## Crystals of space group P3m1: c-axis product of resistivity and mean free path and electron mean free path at 300 K

This table holds calculated c-axis product of resistivity and mean free path and electron mean free path at 300 K for 10 crystals of space group P3m1. The method was r2SCAN, and the unnamed program.

```
crystal   c-axis product of resistivity and mean free path (×10⁻¹⁶ Ω m²)  electron mean free path at 300 K (nm)
In3NiCu                                                            20.74                                     24
HfNbCN                                                             19.14                                     15
ZrNbCN                                                             17.37                                     13
InNiAuSn                                                           15.24                                     11
HfNbN                                                              25.64                                     10
NiTeSe                                                             16.55                                      8
WMoSiC                                                             11.32                                      7
WMoGeC                                                             10.78                                      7
TiTa3N2                                                             8.41                                      6
Ta3NbN2                                                             8.03                                      6
```

The data show that a longer electron mean free path at 300 K is usually found alongside a larger c-axis product of resistivity and mean free path. Against the tendency, HfNbN shows a larger c-axis product of resistivity and mean free path than HfNbCN (25.64 ×10⁻¹⁶ Ω m² against 19.14 ×10⁻¹⁶ Ω m²) together with a shorter electron mean free path at 300 K (10 nm against 15 nm). Among these crystals the c-axis product of resistivity and mean free path is largest for HfNbN (25.64 ×10⁻¹⁶ Ω m²) and smallest for Ta3NbN2 (8.03 ×10⁻¹⁶ Ω m²).